Below are the net spin moment per atom, density and volume per atom of 16 crystals of space group P-62m, obtained from PBE calculations in Quantum ESPRESSO.

| crystal | net moment per atom (μB) | density (g/cm³) | volume per atom (Å³) |
|---|---|---|---|
| FePtSb | 0.90 | 12.06 | 17.102 |
| MnAuP | 1.34 | 9.52 | 16.453 |
| FePtAs | 0.96 | 12.01 | 15.021 |
| CuPd2Rh3 | 0.34 | 11.32 | 14.306 |
| PdRuSi | 0.12 | 9.19 | 14.194 |
| CrFePt2P2 | 0.79 | 11.04 | 14.034 |
| FePtP | 0.82 | 11.15 | 13.993 |
| Cu2PdRh3 | 0.28 | 10.87 | 13.807 |
| CrFePd2P2 | 0.85 | 7.67 | 13.799 |
| NbMnSi | 0.25 | 7.06 | 13.795 |
| MnFeAs | 1.49 | 7.85 | 13.094 |
| FeCuP | 0.65 | 6.93 | 12.005 |
| Co9Rh2Ir | 1.45 | 10.70 | 12.002 |
| CrFeNi2P2 | 0.57 | 7.04 | 11.288 |
| MnCoP | 1.02 | 7.10 | 11.287 |
| CrFeCo2P2 | 0.58 | 7.25 | 10.985 |

Ordered by volume per atom, the crystals fall roughly into the same order of density. The trend does not hold for MnAuP relative to FePtP. The volume per atom is larger for MnAuP (16.453 Å³) than for FePtP (13.993 Å³), while the density is lower for MnAuP (9.52 g/cm³) than for FePtP (11.15 g/cm³). Density follows directly from two quantities: the mean atomic mass and the volume per atom. Their ratio, in u per Å³, times 1.6605 gives g/cm³.